### Calculated band gap on the k-point mesh and maximum atomic spin moment of crystals of four elements

For 7 crystals of four elements, we calculated the band gap on the k-point mesh and maximum atomic spin moment with r2SCAN, using VASP 6.6.1, and the results are collected in the table below. Before these calculations, the structures had been relaxed with PBE+U. Zero stands for any gap under 0.1 eV.

| crystal | structure | gap on the k-point mesh (eV) | max. spin moment of an atom (μB) |
|---|---|---|---|
| RbLaV2O7 | P4/mmm | 0.5 | 0.00 |
| BaCa2V2O7 | Cmcm | 0.2 | 0.91 |
| CsCrOF3 | Pbam | 0.8 | 2.07 |
| KMn4Cr3O12 | Im-3 | 0.0 | 3.47 |
| Na4Mn3FeO8 | P2/m | 1.0 | 4.08 |
| Ba2ScMn3O7 | Pmmm | 0.0 | 4.14 |
| BaMn2B2O6 | I4/mcm | 0.9 | 4.51 |

Across these crystals, knowing the band gap on the k-point mesh says little about the maximum atomic spin moment.